Calculated substitution energy and gap between filled and empty levels for antimony-doped crystals that contain nitrogen

Here we give calculated substitution energy and gap between filled and empty levels for 11 antimony-doped crystals that contain nitrogen. All values come from r2SCAN runs in VASP.

```
crystal	crystal structure	defect	substitution energy (eV)	gap between filled and empty levels (eV)
NaSnN	P6_3mc	Sb-doped, cell of 24 atoms	1.17	0.000
Si3GeSn2N8	Pm	Sb-doped, cell of 28 atoms	1.68	0.219
CuCSN	R3m	Sb-doped, cell of 32 atoms	1.91	0.000
SiGeSnN4	P2_1/m	Sb-doped, cell of 28 atoms	2.26	0.000
ZnGeN2	P3m1	Sb-doped, cell of 36 atoms	2.33	0.000
InN	wurtzite	Sb-doped, cell of 36 atoms	2.81	0.000
Ge2SiN4	I-42d	Sb-doped, cell of 28 atoms	3.57	0.000
GaN	wurtzite	Sb-doped, cell of 36 atoms	4.86	1.267
Si2SnN4	Pm	Sb-doped, cell of 28 atoms	6.25	0.618
AlN	wurtzite	Sb-doped, cell of 72 atoms	7.34	2.485
ScN	P6_3/mmc	Sb-doped, cell of 32 atoms	7.85	0.335
```

Crystals with a larger gap between filled and empty levels tend to have a higher substitution energy as well. Compare Sb-doped Si3GeSn2N8 and Sb-doped InN: Sb-doped Si3GeSn2N8 has the larger gap between filled and empty levels, 0.219 eV against 0.000 eV, yet its substitution energy of 1.68 eV is lower than the 2.81 eV found for Sb-doped InN. Of all entries, Sb-doped ScN has the highest substitution energy, at 7.85 eV, and Sb-doped NaSnN the lowest, at 1.17 eV. Energies of the defects, all neutral, refer to exchange of atoms with the pure elements.